A look at density and volume per atom in crystals of space group P4/mmm

Here are 6 crystals of space group P4/mmm, with their density and volume per atom as calculated with r2SCAN using VASP. Mean atomic mass comes straight from the formula rather than from the calculations.

```
crystal     mean atomic mass (u)  density (g/cm³)  volume per atom (Å³)
Ba2InBiO6                   69.4             7.53                15.311
LaGa5Co                     78.1             7.02                18.476
LuMg2TaO6                   50.1             6.15                13.505
Al4CuPt                     61.1             6.07                16.716
La2GaBiBr3                 113.7             5.55                34.011
Ti2Al5Ru                    41.5             4.52                15.228
```

Looking at volume per atom alone, La2GaBiBr3 leads with 34.011 Å³, and LuMg2TaO6 trails with 13.505 Å³. Where the volume per atom is larger, the mean atomic mass is mostly higher too. Not every pair fits. With a volume per atom of 16.716 Å³, Al4CuPt is ahead of Ba2InBiO6 at 15.311 Å³, but its mean atomic mass of 61.1 u is lower than the 69.4 u of Ba2InBiO6.